# Crystals that contain aluminium and their calculated density, mean nearest-neighbour distance and Fermi velocity

The following table covers 10 crystals that contain aluminium. Their density, mean nearest-neighbour distance and Fermi velocity are not measured values but results of LDA calculations that I carried out with VASP.

```
crystal   structure  density (g/cm³)  mean nearest-neighbour distance (Å)  mean Fermi velocity (×10⁵ m/s)
TiAlW2      Heusler           12.302                                 2.69                             3.0
TiNbAl2     Heusler            5.147                                 2.73                             3.4
Al2RhIr     Heusler           11.102                                 2.57                             4.5
TaAl           Cmmm           10.754                                 2.78                             5.7
Al3Rh    Cu3Au type            5.483                                 2.70                             6.3
AlCu           P3m1            5.720                                 2.50                             7.8
AlAg         P4/nmm            7.093                                 2.75                             8.9
MgAl2         P-3m1            2.447                                 2.85                            11.7
LiAlAg2     Heusler            7.068                                 2.67                            12.3
LiAlAu2     Heusler           12.180                                 2.67                            13.0
```

The Fermi velocity ranges from 3.0 ×10⁵ m/s for TiAlW2 to 13.0 ×10⁵ m/s for LiAlAu2. The Fermi velocity does not follow the density in any evident way here. TiAlW2 and LiAlAu2 are almost alike in density, at 12.302 g/cm³ and 12.180 g/cm³, while their Fermi velocity differs clearly, being 3.0 ×10⁵ m/s for TiAlW2 and 13.0 ×10⁵ m/s for LiAlAu2.